The table below lists the elastic constant C11, volume per atom and Young's modulus of 8 crystals that contain tin, all calculated with PBEsol in VASP.

```
crystal                    C11 (GPa)  volume per atom (Å³)  Young's modulus (GPa)
GeSn5N8 (F-43m)                  284                 12.66                 269.32
SnNF (half-Heusler)              369                 11.91                 203.62
ZrNi2Sn (Heusler)                206                 15.11                 143.47
LuCdSn (half-Heusler)             69                 25.65                  25.11
RbSnF3 (cubic perovskite)         94                 20.37                  42.34
Si7Sn (P-43m)                    137                 21.59                 129.25
KInSn (half-Heusler)              53                 32.44                  37.04
V2SnC (P6_3/mmc)                 233                 13.16                 208.31
```

In most rows, Young's modulus and elastic constant C11 move together: a higher Young's modulus usually comes with a higher elastic constant C11. GeSn5N8 and SnNF do not fit the pattern. The Young's modulus of GeSn5N8, 269.32 GPa, is higher than that of SnNF, 203.62 GPa, but its elastic constant C11 is lower: 284 GPa versus 369 GPa. No other crystal in the table reaches the Young's modulus of GeSn5N8, 269.32 GPa, and none falls below that of LuCdSn, 25.11 GPa.